### Computed minimum optical phonon frequency, lattice parameter a and lattice parameter b of selected crystals of space group P2/m that contain nitrogen

For each of 7 crystals of space group P2/m that contain nitrogen, the table lists the minimum optical phonon frequency, lattice parameter a and lattice parameter b. These are computed values, obtained with PET-MAD-S 1.6 as implemented in UPET 0.3.1.

```
crystal    min. optical phonon at Γ (cm⁻¹)   a (Å)  b (Å)
WMo3N4                              −230.8  4.9105  2.840
Ti6CN5                               179.5  5.2249  3.010
Sc5AlN6                              174.1  5.4227  3.122
HfNbMo2N4                           −185.8  5.0184  2.949
YSc5N6                               160.3  5.5864  3.221
Hf3Nb3CN5                            −91.5  5.5509  3.169
TiMo3N4                             −216.4  4.9340  2.868
```

The highest minimum optical phonon frequency in the table belongs to Ti6CN5, at 179.5 cm⁻¹. The lowest belongs to WMo3N4, at −230.8 cm⁻¹. On the whole, a higher minimum optical phonon frequency goes together with a larger lattice parameter b in this table.

One exception is Ti6CN5. Its minimum optical phonon frequency is higher than that of YSc5N6 (179.5 cm⁻¹ against 160.3 cm⁻¹), and still its lattice parameter b, at 3.010 Å, is smaller than that of YSc5N6, at 3.221 Å. The mean minimum optical phonon frequency is −211.0 cm⁻¹ for the 3 crystals that contain molybdenum and 105.6 cm⁻¹ for all others. Read the phonon frequencies in the table with care. A negative value denotes an imaginary frequency, and this tells us that the structure is not stable in this form.